Below are the elastic constant C33, refractive index, bulk modulus and elastic constant C13 of 9 crystals of space group R3m that contain sulfur. The values are results of PBEsol calculations carried out with VASP 6.6.1.

```json
[
  {"crystal": "MgCdSeS", "C33 (GPa)": 123.5, "long-wavelength refractive index": 2.340, "bulk modulus (GPa)": 74.0, "C13 (GPa)": 48.86},
  {"crystal": "Zn2BeS3", "C33 (GPa)": 172.0, "long-wavelength refractive index": 2.411, "bulk modulus (GPa)": 83.4, "C13 (GPa)": 47.72},
  {"crystal": "AlCdPS", "C33 (GPa)": 140.5, "long-wavelength refractive index": 2.688, "bulk modulus (GPa)": 74.0, "C13 (GPa)": 47.34},
  {"crystal": "ZnAlPS", "C33 (GPa)": 155.2, "long-wavelength refractive index": 2.672, "bulk modulus (GPa)": 81.3, "C13 (GPa)": 45.82},
  {"crystal": "BeCdSeS", "C33 (GPa)": 144.0, "long-wavelength refractive index": 2.515, "bulk modulus (GPa)": 66.5, "C13 (GPa)": 45.05},
  {"crystal": "ZnBe3SeS3", "C33 (GPa)": 188.0, "long-wavelength refractive index": 2.417, "bulk modulus (GPa)": 85.4, "C13 (GPa)": 43.59},
  {"crystal": "MgCd3SeS3", "C33 (GPa)": 91.5, "long-wavelength refractive index": 2.432, "bulk modulus (GPa)": 58.1, "C13 (GPa)": 41.58},
  {"crystal": "KNbS3", "C33 (GPa)": 78.4, "long-wavelength refractive index": 3.556, "bulk modulus (GPa)": 56.2, "C13 (GPa)": 37.42},
  {"crystal": "Mg2SeS", "C33 (GPa)": 87.0, "long-wavelength refractive index": 2.107, "bulk modulus (GPa)": 52.7, "C13 (GPa)": 35.86}
]
```

The bulk modulus ranges from 52.7 GPa for Mg2SeS to 85.4 GPa for ZnBe3SeS3. For most crystals in the table, a higher bulk modulus corresponds to a higher elastic constant C33. MgCdSeS has a higher bulk modulus than BeCdSeS (74.0 GPa against 66.5 GPa), but its elastic constant C33 is lower (123.5 GPa against 144.0 GPa).